### Computed values: net spin moment per atom and mean nearest-neighbour distance of crystals of four elements

This table holds calculated net spin moment per atom and mean nearest-neighbour distance for 8 crystals of four elements. The method was PBEsol, run in the unnamed plane-wave code.

```
crystal,structure,net moment per atom (μB),mean nearest-neighbour distance (Å)
HfTi2TaO8,Pm,0.07,1.9753
RbZr2FeO6,Amm2,0.50,2.0720
MgMnW2O8,P2,0.42,1.8831
Cs3VCr2F12,Amm2,0.44,2.0905
Zr3Co3SiGe2,P-6,0.07,2.5155
Mn2FeCuO6,R3,0.10,1.8796
Zr3Nb2Cr3N8,Pm,0.40,2.1142
Ta4FeTe4Se4,F-43m,0.31,2.5281
```

The mean nearest-neighbour distance and the net spin moment per atom are not clearly related here. Compare MgMnW2O8 and Mn2FeCuO6. Their mean nearest-neighbour distance is close, at 1.8831 Å and 1.8796 Å. Their net spin moment per atom is far apart, at 0.42 μB and 0.10 μB.